# Point defects in crystals that contain antimony, maximum gap near the Fermi level, distance to the site's neighbours and change in volume per atom

Listed below are the maximum gap near the Fermi level, distance to the site's neighbours and change in volume per atom of 10 point defects in crystals that contain antimony, as calculated with PBEsol in VASP 6.6.1.

```
crystal      crystal structure                                                             defect  max. gap near the Fermi level (eV)  mean distance to neighbours (Å)  change in volume (%)
Al3Ga4SbAs6              I-4m2                                                            8.33% C                               0.644                             2.02                 -4.46
Al4SbAs3                 P-43m                                         Si-doped, cell of 32 atoms                               0.490                             2.44                  0.01
Al4Sb3P                   Pmm2  Si-doped, +2% biaxial strain in the (001) plane, cell of 32 atoms                               0.576                             2.48                  0.35
Al4InSb5                   R3m                                         Ge-doped, cell of 30 atoms                               0.865                             2.48                 -1.59
Al2SbAs                  P-4m2                                                           12.5% Sn                               0.387                             2.61                  0.09
Al5GaSb6                    Cm                                                           8.33% Te                               0.787                             2.76                  0.99
Al4GaSb3P2                 R3m                                         Te-doped, cell of 30 atoms                               0.209                             2.77                  2.74
Al2GaInSb4                  Cm                                                           6.25% Te                               0.323                             2.82                  1.06
Cs3Sb2Cl9                 P321                                         Te-doped, cell of 28 atoms                               1.599                             2.86                  3.06
HfFe2MoSb2                 R3m                                          Y-doped, cell of 24 atoms                               0.303                             2.88                  1.62
```

- The change in volume per atom is largest for Te-doped Cs3Sb2Cl9 (3.06 %) and smallest for Al3Ga4SbAs6 with 8.33% C (-4.46 %).
- On the whole, a larger distance to the site's neighbours tends to come with a larger change in volume per atom.
- Ge-doped Al4InSb5 and Si-doped Al4SbAs3 go against this tendency. With a distance to the site's neighbours of 2.48 Å, Ge-doped Al4InSb5 is above Si-doped Al4SbAs3 (2.44 Å), while the change in volume per atom of Ge-doped Al4InSb5, -1.59 %, is smaller than that of Si-doped Al4SbAs3, 0.01 %.
- If you take only the 3 crystals that contain arsenic, the mean change in volume per atom is -1.45 %, compared with 1.18 % for the rest.